Comparing crystals of three elements by volume per atom, maximum zone-centre phonon frequency without LO shift, minimum direct gap and electronic permittivity

Below you will find 6 crystals of three elements. Their volume per atom, maximum zone-centre phonon frequency without LO shift, minimum direct gap and electronic permittivity were calculated with PBE, and VASP was the program used.

| crystal | structure | volume per atom (Å³) | max. phonon at Γ, no LO shift (cm⁻¹) | minimum direct gap (eV) | electronic relative permittivity |
|---|---|---|---|---|---|
| GaBiO3 | I4/mcm | 11.97 | 670 | 1.5 | 7.75 |
| TiSn3O8 | Immm | 12.15 | 717 | 1.7 | 5.23 |
| CsCu3S2 | P-3m1 | 28.58 | 414 | 1.9 | 4.71 |
| TaAgO3 | cubic perovskite | 12.76 | 526 | 2.2 | 6.59 |
| ScAlO3 | R-3 | 10.30 | 676 | 4.5 | 4.15 |
| CaMgF4 | P4/mmm | 12.16 | 426 | 6.2 | 2.21 |

One trend stands out: when the maximum zone-centre phonon frequency without LO shift is higher, the volume per atom is in most cases smaller. Not every pair follows it. Compare TiSn3O8 and GaBiO3: the maximum zone-centre phonon frequency without LO shift of TiSn3O8 is 717 cm⁻¹, that of GaBiO3 is 670 cm⁻¹, but for the volume per atom we find 12.15 Å³ for TiSn3O8 and 11.97 Å³ for GaBiO3, so the volume per atom of TiSn3O8 is larger.